**Calculated surface energy and mean nearest-neighbour distance of films that contain nickel**

Using UPET 0.3.1 at the PET-OMat-S level, we obtain the surface energy and mean nearest-neighbour distance of 15 films that contain nickel, listed in the table.

| crystal | crystal structure | film | surface energy (J/m²) | mean nearest-neighbour distance (Å) |
|---|---|---|---|---|
| MgNiO2(10-10) | R-3m | 5.2 Å | 2.16 | 1.945 |
| CoNiSi2(010) | Pmn2_1 | 5.2 Å | 2.32 | 2.285 |
| CoNi2Si6(001) | Immm | 22.6 Å | 1.32 | 2.316 |
| NiPdSi2(100) | Pmn2_1 | 10.2 Å | 1.35 | 2.318 |
| HfCoNiSi2(100) | I-4m2 | 7.4 Å | 2.17 | 2.324 |
| NiPtSiGe(010) | P2_1/m | 7.2 Å | 1.29 | 2.325 |
| NiPdSiGe(001) | P2_1/m | 12.0 Å | 1.07 | 2.363 |
| GdNiSi(100) | P4/nmm | 4.0 Å | 1.16 | 2.416 |
| NiPdGe(100) | P4/nmm | 5.4 Å | 1.44 | 2.418 |
| NiPtGe2(010) | P2_1/c | 8.9 Å | 0.91 | 2.426 |
| CrFeNiCu(110) | P4mm | 5.2 Å | 2.15 | 2.451 |
| Ni2Cu7(10-10) | P-31m | 11.2 Å | 1.93 | 2.470 |
| AlGaNiPd(110) | P4mm | 4.2 Å | 1.16 | 2.502 |
| Al2NiAgRu(110) | I4mm | 8.4 Å | 1.64 | 2.510 |
| TiNi4W(100) | C2/m | 15.7 Å | 2.44 | 2.532 |

TiNi4W(100) has the largest mean nearest-neighbour distance in the table (2.532 Å), and MgNiO2(10-10) has the smallest mean nearest-neighbour distance (1.945 Å). We find no clear connection between the mean nearest-neighbour distance and the surface energy here. Close values of the mean nearest-neighbour distance (2.318 Å for NiPdSi2(100), 2.324 Å for HfCoNiSi2(100)) do not bring close values of the surface energy, which are 1.35 J/m² and 2.17 J/m².